**Distance to the site's neighbours, substitution energy, density of states near the Fermi level and change in volume per atom across germanium-doped crystals**

For 7 germanium-doped crystals, distance to the site's neighbours, substitution energy, density of states near the Fermi level and change in volume per atom were calculated with PBEsol in VASP 6.6.1 and are tabulated below.

| crystal | crystal structure | defect | mean distance to neighbours (Å) | substitution energy (eV) | DOS within 0.4 eV of the Fermi level (states/eV per atom) | change in volume (%) |
|---|---|---|---|---|---|---|
| HfTi3Si8 | C222 | Ge-doped, cell of 24 atoms | 2.70 | 0.3 | 0.3 | 0.73 |
| Cu2AgSn | P-6m2 | Ge-doped, cell of 32 atoms | 2.48 | 0.3 | 0.4 | −1.28 |
| CaAl2 | cubic Laves | Ge-doped, cell of 24 atoms | 2.84 | −0.3 | 0.5 | −0.59 |
| WMoSi4 | P2_1/m | Ge-doped, cell of 24 atoms | 2.64 | 0.7 | 0.1 | 0.73 |
| Fe3Si | Fm-3m | Ge-doped, cell of 32 atoms | 2.43 | 0.9 | 0.8 | 0.79 |
| YAl2 | cubic Laves | Ge-doped, cell of 24 atoms | 2.79 | −0.3 | 0.5 | −0.51 |
| GaBi | zinc blende | Ge-doped, cell of 32 atoms | 2.78 | 0.6 | 0.1 | 0.53 |

Among these crystals, Ge-doped Fe3Si shows the largest change in volume per atom and Ge-doped Cu2AgSn the smallest, with 0.79 % and −1.28 %. A higher substitution energy tends to go with a larger change in volume per atom.

Counter to this, the change in volume per atom of Ge-doped Cu2AgSn (−1.28 %) is smaller than that of Ge-doped YAl2 (−0.51 %), although Ge-doped Cu2AgSn has the higher substitution energy (0.3 eV against −0.3 eV). The 3 crystals that contain silicon have a mean change in volume per atom of 0.75 %, against −0.46 % for the rest. Energies are given for neutral defects, referenced to the pure elements for exchanged atoms.